# Computed volume per atom and density of states near the Fermi level for crystals that contain nickel

The following table gives calculated values for 11 crystals that contain nickel. The volume per atom and density of states near the Fermi level were computed with PBE, and all runs were performed with GPAW.

```
crystal             volume per atom (Å³)  DOS within 0.2 eV of the Fermi level (states/eV per atom)
NiB (Pnma)                         8.117                                                      0.413
Al3Ni5Ge2 (P4/mmm)                12.473                                                      0.425
HfNiGe5 (P4/mmm)                  17.731                                                      0.582
ZrNiSi2Ge2 (F222)                 15.873                                                      0.585
Zr2InCdNi (Cmmm)                  19.863                                                      0.613
NiC (rock salt)                    8.415                                                      0.657
Al4Co3Ni (R3)                     12.239                                                      0.784
NiAs (zinc blende)                18.591                                                      0.834
NiCuRu (I4mm)                     12.354                                                      1.276
NiPt (P4/mmm)                     13.404                                                      1.441
NiCuIr2 (I4/mmm)                  13.047                                                      1.449
```

Among all entries, the volume per atom is largest for Zr2InCdNi, with 19.863 Å³, and smallest for NiB, with 8.117 Å³. The data do not show any evident connection between the density of states near the Fermi level and the volume per atom.